The values in the table are not measured but calculated: defect formation energy and maximum shift of a host atom for 8 point defects in crystals that contain arsenic, obtained with PBE in the unnamed plane-wave code.

```
crystal	crystal structure	defect	defect formation energy (eV)	max. shift of a host atom (Å)
Ga2AsP	P-4m2	P-on-As antisite, cell of 32 atoms	-0.168	0.066
Ca3VAs2C	P-6m2	V vacancy, cell of 27 atoms	0.653	0.362
AlGaBAs3	P3m1	Al-on-Ga antisite, cell of 24 atoms	-0.248	0.005
In4AsP3	P-43m	As vacancy, cell of 31 atoms	2.586	0.262
Ga2SbAs	R3m	Li interstitial, cell of 53 atoms	-0.222	0.124
CeZnAgAs2	P3m1	Ag-on-As antisite (4-fold site), cell of 30 atoms	2.471	0.156
In6AsP5	C222	P interstitial, cell of 25 atoms	2.622	1.147
Nb6AsP5	C2	As-on-P antisite (site 2 of 3), cell of 36 atoms	0.739	0.049
```

In this set, no crystal has a defect formation energy above that of the P interstitial in In6AsP5 (2.622 eV), and none has one below that of the Al-on-Ga antisite in AlGaBAs3 (-0.248 eV). If we order the crystals by defect formation energy, the maximum shift of a host atom mostly increases along the list as well. A case that runs against it is the Ag-on-As antisite in CeZnAgAs2, whose defect formation energy of 2.471 eV exceeds the 0.653 eV of the V vacancy in Ca3VAs2C, while its maximum shift of a host atom of 0.156 Å is smaller than the value for the V vacancy in Ca3VAs2C, 0.362 Å. A mean defect formation energy of -0.213 eV is found for the 3 crystals that contain gallium, and one of 1.814 eV for the rest. With defect formation energies of 2.586 eV and 2.622 eV, the As vacancy in In4AsP3 and the P interstitial in In6AsP5 are close in defect formation energy, but their maximum shifts of a host atom (0.262 Å and 1.147 Å) are not.

All defects here are neutral. Their energies refer to atoms exchanged with the pure elements.